## Crystals that contain silver: band gaps

We calculated the band gaps of 10 crystals that contain silver with rVV10, using Quantum ESPRESSO 7.5. The values are collected below. The geometries used here were relaxed with r2SCAN in a separate step. Mean atomic masses come directly from the formulas, not from the calculations.

| crystal | structure | mean atomic mass (u) | band gap (eV) |
|---|---|---|---|
| AgSbS2 | R3m | 73 | 1.15 |
| AgAuSn8 | C222 | 125 | 0.00 |
| Cu3Ag | Cu3Au type | 75 | 0.00 |
| AgAuBi8 | C222 | 198 | 0.00 |
| Ag2CO3 | P2_1/m | 46 | 0.45 |
| Ga8AgAu | C222 | 86 | 0.00 |
| AgGaS2 | I-42d | 60 | 0.98 |
| In8AgAu | C222 | 122 | 0.00 |
| CdAg2HgAs2S6 | P1 | 73 | 1.32 |
| ZnAg2HgAs2S6 | P1 | 69 | 1.43 |

Among the 4 crystals that contain sulfur, the band gap averages 1.22 eV. The other crystals average 0.07 eV. Crystals with a higher mean atomic mass mostly have a smaller band gap. An exception appears with CdAg2HgAs2S6, whose mean atomic mass of 73 u exceeds that of Ag2CO3 (46 u). Its band gap, 1.32 eV, is nevertheless larger than that of Ag2CO3, 0.45 eV.